The calculations cover 6 crystals of three elements. They were run with PET-OMAD-S in UPET. The table collects the resulting basal-plane lattice thermal conductivity at 300 K, elastic constant C44, minimum optical phonon frequency and linear thermal expansion coefficient at 300 K.

| crystal | structure | basal-plane lattice thermal conductivity at 300 K (W/(m K)) | C44 (GPa) | min. optical phonon at Γ (cm⁻¹) | linear thermal expansion at 300 K (×10⁻⁶/K) |
|---|---|---|---|---|---|
| ScAl2N3 | I-4m2 | 126.10 | 79.02 | 209.76 | 3.7 |
| Al3As2P | I-4m2 | 44.80 | 48.95 | 83.16 | 3.7 |
| GaAlAs2 | P3m1 | 32.45 | 29.49 | 56.34 | 2.6 |
| Al3As2N | I-4m2 | 17.50 | 58.81 | 83.73 | 7.8 |
| AlIn2As3 | I-4m2 | 13.94 | 36.64 | 49.77 | 6.2 |
| MgZnO2 | R-3m | 10.52 | 71.86 | 174.32 | 14.0 |

Of all crystals in the table, MgZnO2 has the largest linear thermal expansion coefficient at 300 K, at 14.0 ×10⁻⁶/K. The smallest linear thermal expansion coefficient at 300 K belongs to GaAlAs2, at 2.6 ×10⁻⁶/K. The linear thermal expansion coefficient at 300 K and the basal-plane lattice thermal conductivity at 300 K tend to move in opposite directions. A larger linear thermal expansion coefficient at 300 K mostly comes with a lower basal-plane lattice thermal conductivity at 300 K. One exception is ScAl2N3 against GaAlAs2. ScAl2N3 has the larger linear thermal expansion coefficient at 300 K (3.7 ×10⁻⁶/K against 2.6 ×10⁻⁶/K). Yet its basal-plane lattice thermal conductivity at 300 K is higher: 126.10 W/(m K) against 32.45 W/(m K).